# Computed ionisation energy, minimum direct gap and electron affinity across films with (110) faces

We report the ionisation energy, minimum direct gap and electron affinity of 12 films with (110) faces, calculated at the HSE06@PBE level with GPAW. The structures used here come from relaxations with PBE.

| crystal | crystal structure | film | ionisation energy (eV) | minimum direct gap (eV) | electron affinity (eV) |
|---|---|---|---|---|---|
| LiBO2(110) | I-42d | 4.5 Å | 7.552 | 7.00 | 0.9 |
| SiO2(110) | rutile | 6.0 Å | 9.503 | 6.04 | 3.5 |
| ZnCl2(110) | I-42d | 8.3 Å | 8.826 | 5.19 | 3.6 |
| LiAgF2(110) | I-42d | 5.5 Å | 7.656 | 4.03 | 3.7 |
| Na2Te(110) | antifluorite | 15.5 Å | 5.206 | 2.78 | 2.5 |
| InAgS2(110) | I-42d | 6.3 Å | 6.649 | 2.46 | 4.2 |
| Si(110) | diamond | 7.7 Å, H-capped | 5.136 | 1.88 | 3.3 |
| CdSe(110) | zinc blende | 13.2 Å | 6.250 | 1.81 | 4.4 |
| ZnSiP2(110) | I-42d | 13.4 Å | 6.030 | 1.75 | 4.5 |
| Pb3SeS2(110) | I4/mmm | 9.1 Å | 4.827 | 1.36 | 3.5 |
| HgTe(110) | – | 7 Å, Te at the surface | 5.352 | 1.30 | 4.1 |
| In2BiSb(110) | – | 9 Å, Bi at the surface | 4.423 | 0.99 | 3.4 |

Across the set, ionisation energy spans 4.423 eV (In2BiSb(110)) to 9.503 eV (SiO2(110)). A larger minimum direct gap mostly goes with a higher ionisation energy, though not in every case. For Na2Te(110) and CdSe(110), the trend is reversed: 2.78 eV against 1.81 eV in minimum direct gap, but 5.206 eV against 6.250 eV in ionisation energy, so the ionisation energy of Na2Te(110) is lower.